## Calculated Young's modulus, elastic constant C13, Poisson's ratio and transverse speed of sound of crystals of space group R3m

The Young's modulus, elastic constant C13, Poisson's ratio and transverse speed of sound were calculated for 6 crystals of space group R3m. The method is SevenNet-l3i5. The program is SevenNet.

| crystal | Young's modulus (GPa) | C13 (GPa) | Poisson's ratio | transverse speed of sound (km/s) |
|---|---|---|---|---|
| Y3GaInN5 | 180.36 | 108.19 | 0.3333 | 3.24 |
| Mg3AlGaO6 | 128.99 | 89.09 | 0.3564 | 3.64 |
| InTlP2 | 71.35 | 20.25 | 0.2328 | 2.23 |
| Si3GeSn2C4 | 174.42 | 92.09 | 0.2953 | 3.66 |
| NbWC | 166.70 | 171.46 | 0.3664 | 2.28 |
| Ti2Ta5SiC6 | 295.27 | 173.67 | 0.2966 | 3.21 |

The Young's modulus and the elastic constant C13 tend to rise together. A higher Young's modulus mostly goes with a higher elastic constant C13. The tendency does not hold for Y3GaInN5 and NbWC. The Young's modulus of Y3GaInN5 is higher (180.36 GPa, against 166.70 GPa for NbWC). Its elastic constant C13 is lower (108.19 GPa, against 171.46 GPa). Mean Young's modulus of the 3 crystals that contain carbon: 212.13 GPa. Mean Young's modulus of the others: 126.90 GPa. The Young's modulus is highest for Ti2Ta5SiC6 (295.27 GPa) and lowest for InTlP2 (71.35 GPa).